Computed elastic constant C44, lattice parameter a and minimum optical phonon frequency for a set of crystals with the cubic Laves structure

We begin with a table of 6 crystals with the cubic Laves structure. It shows the elastic constant C44, lattice parameter a and minimum optical phonon frequency of each crystal, calculated in CP2K 2026.2 with PBE.

```
crystal  C44 (GPa)  a (Å)  min. optical phonon at Γ (cm⁻¹)
ScAl2         67.4   7.57                           158.67
YAl2          57.0   7.87                           157.87
V2W           93.5   6.99                           145.29
HfAl2         85.7   7.46                           109.70
LuAl2         58.1   7.74                            82.75
CaPd2         46.1   7.77                            65.63
```

Of the crystals in the table, V2W has the highest elastic constant C44, 93.5 GPa, and CaPd2 has the lowest, 46.1 GPa. In most cases, a crystal whose elastic constant C44 is higher has a lattice parameter a that is smaller. The trend does not hold for YAl2 and CaPd2. Although the elastic constant C44 of YAl2 is higher (57.0 GPa compared with 46.1 GPa), its lattice parameter a of 7.87 Å is larger than the 7.77 Å of CaPd2.